Mean nearest-neighbour distance, lattice parameter c, band gap and density for crystals of space group Imm2

This page gathers mean nearest-neighbour distance, lattice parameter c, band gap and density for 8 crystals of space group Imm2. None of these numbers are measured. They come from LDA calculations run in ABINIT 10.8.3.

| crystal | mean nearest-neighbour distance (Å) | c (Å) | band gap (eV) | density (g/cm³) |
|---|---|---|---|---|
| SiC | 1.7291 | 5.160 | 0.23 | 3.023 |
| SiGe | 2.3584 | 6.723 | 0.00 | 3.813 |
| Al4GaAs5 | 2.4325 | 5.615 | 1.31 | 4.132 |
| SiSn | 2.4569 | 7.243 | 0.00 | 4.410 |
| SrCaTi2O6 | 2.0069 | 5.419 | 2.25 | 4.792 |
| SrCaZr2O6 | 2.1249 | 5.682 | 3.72 | 5.216 |
| SrCaSn2O6 | 2.1050 | 5.634 | 2.35 | 6.118 |
| SrCaHf2O6 | 2.1037 | 5.633 | 4.12 | 7.672 |

On the whole, a larger band gap goes with a higher density in this table. Expect some exceptions. An example that breaks the pattern: SiC (band gap 0.23 eV, density 3.023 g/cm³) and SiSn (band gap 0.00 eV, density 4.410 g/cm³). Although the band gap of SiC is larger, its density is lower. Here is a clean group trend in band gap, increasing at every step: SrCaTi2O6 2.25 eV, SrCaZr2O6 3.72 eV, SrCaHf2O6 4.12 eV. Calculations of this kind do not tell us whether all of these crystals can actually be made. Some of them exist only on paper.